Calculated volume per atom and density for crystals of space group P-6m2 that contain zinc

The table below lists 15 crystals of space group P-6m2 that contain zinc with their volume per atom and density, all calculated with PBE in the unnamed plane-wave code.

```
crystal  volume per atom (Å³)  density (g/cm³)
ZnSeS                   25.24              3.9
Zn3SnO3                 15.56              5.5
Zn4BeO                  14.48              5.5
Zn5O                    13.85              6.9
ZnSi3N                  14.88              3.7
ZnO5                    14.84              2.7
ZnGe2N2                 14.00              5.7
Zn                      16.19              6.7
ZnGe3                   18.56              6.3
ZnSe                    22.76              5.3
ZrZnN                   21.62              4.4
ZnGe2N3                 12.83              5.5
Zn3BH3                  11.12              4.5
ZnBeTeO                 16.59              5.5
Zn2Si2N                 15.42              4.3
```

In this table, the density and the volume per atom show no clear relation to each other. Density follows directly from two quantities: the mean atomic mass and the volume per atom. Dividing the first, in u, by the second, in Å³, and multiplying by 1.6605 yields g/cm³.